This table gives the mean nearest-neighbour distance and density of 16 crystals that contain tellurium as calculated with PET-OMat-S+D3(BJ) in UPET 0.3.1. Mean atomic masses were worked out from the formulas and do not depend on the method of calculation.

```
crystal       structure  mean nearest-neighbour distance (Å)  density (g/cm³)  mean atomic mass (u)
Sb2Te3             C2/m                                 2.89             6.70                125.26
ZnHgTeS            Pmm2                                 2.50             6.59                106.41
Ga5In3Te3Se5       P3m1                                 2.59             5.41                 91.92
Hg4TeS3           P-43m                                 2.61             7.57                128.27
Zn3TeSeS           P3m1                                 2.44             5.15                 72.46
Cd4Te3Se          P-43m                                 2.73             5.71                113.93
ZnCd2Te2S          Imm2                                 2.61             5.50                 96.24
CdHg3Te3Se           Cm                                 2.76             7.28                146.99
Mo2TeSeS2           R3m                                 2.48             6.59                 77.10
Sb4Te3S3             Cm                                 2.80             5.78                 96.60
AlInTe2           P-6m2                                 2.72             5.06                 99.25
Sb4Te3Se3            Pm                                 2.78             6.28                110.68
CaTe2              Pa-3                                 2.91             4.71                 98.43
Mg3ZnTe4          P-43m                                 2.70             4.23                 81.09
Hg2TeSe           P-4m2                                 2.73             7.81                151.94
Bi3SbTe5S            Cm                                 2.97             7.29                141.88
```

The highest density in this set belongs to Hg2TeSe (7.81 g/cm³) and the lowest to Mg3ZnTe4 (4.23 g/cm³). In most pairs of crystals, the one with the higher mean atomic mass also has the higher density.

AlInTe2 and Mo2TeSeS2 go against this tendency: AlInTe2 has the higher mean atomic mass (99.25 u against 77.10 u), yet its density is lower, 5.06 g/cm³ against 6.59 g/cm³. The lower density of AlInTe2 comes from the space its atoms occupy. Its volume per atom is 32.594 Å³, while that of Mo2TeSeS2 is 19.414 Å³, and this more than makes up for the heavier atoms of AlInTe2. Splitting the table into the 4 crystals that contain mercury and the rest gives mean density values of 7.31 g/cm³ and 5.70 g/cm³.